This page collects calculated values of effective electron mass and effective hole mass for 14 crystals that contain tin. All calculations were carried out in GPAW with GLLB-SC. Structural relaxation was carried out beforehand with rev-vdW-DF2, and the resulting structures were used without further change.

| crystal | electron mass (mₑ) | hole mass (mₑ) |
|---|---|---|
| PtSn2SeS5 (P3m1) | 0.4 | 1.5 |
| MgGeSn2O4 (Cm) | 0.7 | 1.4 |
| GeSn3O4 (C2/m) | 0.4 | 1.3 |
| GeSnO2 (Cmc2_1) | 0.4 | 1.0 |
| CdSn3O4 (C2/m) | 0.8 | 1.0 |
| ZrHfSn2Se4S4 (P3m1) | 0.5 | 0.7 |
| Sn2SeS3 (P3m1) | 0.4 | 0.6 |
| TiSn2SeS5 (P3m1) | 1.0 | 0.6 |
| GeSnBi4S8 (C2/m) | 0.3 | 0.6 |
| Sn4TeSeS2 (Pm) | 0.2 | 0.4 |
| Sn2AsBr (Pmn2_1) | 0.2 | 0.3 |
| SnSe (Pnma) | 0.2 | 0.3 |
| GeSnBi4Se8 (C2/m) | 0.2 | 0.2 |
| GeSnBi4Te8 (C2/m) | 0.1 | 0.1 |

Taken as a whole, the entries with a larger effective electron mass also show a larger effective hole mass in most cases. TiSn2SeS5 and PtSn2SeS5 run counter to this tendency. TiSn2SeS5 has the larger effective electron mass of the two, 1.0 mₑ against 0.4 mₑ, but a smaller effective hole mass, 0.6 mₑ against 1.5 mₑ. The effective hole mass is largest for PtSn2SeS5 and smallest for GeSnBi4Te8, with values of 1.5 mₑ and 0.1 mₑ respectively. A mean effective hole mass of 1.2 mₑ is found for the 4 crystals that contain oxygen, against 0.5 mₑ for all other entries.